## Elastic constants C44 for a set of crystals with the spinel structure that contain oxygen

For 8 crystals with the spinel structure that contain oxygen, the table gives the elastic constants C44. The calculations used SevenNet-0 as implemented in SevenNet 0.13.0. The mean atomic mass follows directly from the formula and was not calculated.

```
crystal  mean atomic mass (u)  C44 (GPa)
ZnAl2O4                    26        122
ZnGa2O4                    38         91
Sc2ZnO4                    31         73
Sc2CdO4                    38         64
MgIn2O4                    45         60
ZnIn2O4                    51         57
In2FeO4                    50         52
CaRh2O4                    44         45
```

Crystals with a higher elastic constant C44 mostly have a lower mean atomic mass. For ZnIn2O4 and CaRh2O4 the order is not as expected. ZnIn2O4 has a higher elastic constant C44 (57 GPa against 45 GPa) and a higher mean atomic mass (51 u against 44 u).